The table lists the lattice parameter a and Debye temperature of 6 crystals with the wurtzite structure. All values were calculated with PBE+D4 in CP2K 2026.2.

| crystal | a (Å) | elastic Debye temperature (K) |
|---|---|---|
| CuI | 4.261 | 177 |
| InP | 4.168 | 288 |
| AlP | 3.848 | 542 |
| CuCl | 3.758 | 193 |
| BP | 3.163 | 1088 |
| SiC | 3.067 | 1167 |

Sorting by Debye temperature roughly reverses the order by lattice parameter a. Crystals with a higher Debye temperature mostly have a smaller lattice parameter a. Compare InP and CuCl. InP has the higher Debye temperature, 288 K against 193 K. But its lattice parameter a is larger, 4.168 Å against 3.758 Å. The Debye temperature is highest for SiC and lowest for CuI. The values are 1167 K and 177 K.